For 18 crystals that contain yttrium, the table reports formation energy and minimum optical phonon frequency as obtained from calculations with PBEsol. These calculations were carried out in the unnamed code.

```
crystal	formation energy (eV/atom)	min. optical phonon at Γ (cm⁻¹)
YPO4 (I4_1/amd)	-3.125	111.40
LaYTa2O8 (C2)	-3.304	109.68
Y2ScAlO6 (P-6m2)	-3.462	101.71
YSc4N5 (I4/mmm)	-1.975	92.17
YIn4N5 (I4/mmm)	-0.226	81.66
La3YN (Pm-3m)	-0.531	77.98
LuYAl2O6 (Imm2)	-3.367	71.24
YAlPt2P (P4/nmm)	-1.038	55.56
YPt2Ge2 (P4/nmm)	-0.912	48.42
Li2YInO4 (I-4m2)	-2.357	45.95
Ba2YTaO6 (C2/m)	-3.268	36.50
YAgO2 (P6_3/mmc)	-2.308	30.42
Y2GaInN4 (R3m)	-0.850	21.24
Y2Ni3S2 (R-3m)	-0.882	-48.40
YAlO3 (cubic perovskite)	-3.296	-83.89
YNbO4 (P-4m2)	-3.032	-193.81
La2YAlO6 (P4/mmm)	-3.143	-287.15
YMg2TaO6 (P4/mmm)	-2.320	-333.59
```

The minimum optical phonon frequency ranges from -333.59 cm⁻¹ for YMg2TaO6 to 111.40 cm⁻¹ for YPO4. No systematic trend links the formation energy to the minimum optical phonon frequency in this set. With -2.308 eV/atom and -2.320 eV/atom, the formation energies of YAgO2 and YMg2TaO6 are close. Their minimum optical phonon frequencies of 30.42 cm⁻¹ and -333.59 cm⁻¹ are not. In the table, a negative phonon frequency denotes an imaginary frequency. Such a frequency shows that the structure is not stable in this form.